**Density and minimum direct gap of crystals of three elements**

Using HSEsol as implemented in VASP, we computed the density and minimum direct gap of 12 crystals of three elements, and the table shows them side by side.

```
crystal          structure  density (g/cm³)  minimum direct gap (eV)
CsNa2Bi            Heusler             4.84                    0.604
CsNa2As            Heusler             3.79                    1.271
Pb2SeS               P-4m2             5.92                    1.300
CsNa2Sb            Heusler             3.94                    1.420
CsNa2P             Heusler             3.31                    1.689
Zn3CdSe4             P-4m2             5.49                    2.003
GaCuS2               I-42d             4.49                    2.243
CaMg3Se4                Cm             3.20                    3.417
ZnBeS2              Pmc2_1             3.48                    4.441
YGaO3                  R3c             6.26                    5.928
AlGaO3                 R3c             5.43                    6.143
KMgF3     cubic perovskite             3.23                    9.861
```

Across the table, densities run from 3.20 g/cm³ for CaMg3Se4 to 6.26 g/cm³ for YGaO3. No clear link between density and minimum direct gap emerges from these rows. The density of Zn3CdSe4 is 5.49 g/cm³, almost that of AlGaO3, 5.43 g/cm³. Their minimum direct gaps, 2.003 eV and 6.143 eV, are clearly apart. A mean density of 5.39 g/cm³ for the 3 crystals that contain gallium stands against 4.13 g/cm³ for all the others. Replacing one element, step by step, by the one below it in the same group raises the density throughout: CsNa2P 3.31 g/cm³, CsNa2As 3.79 g/cm³, CsNa2Sb 3.94 g/cm³, CsNa2Bi 4.84 g/cm³.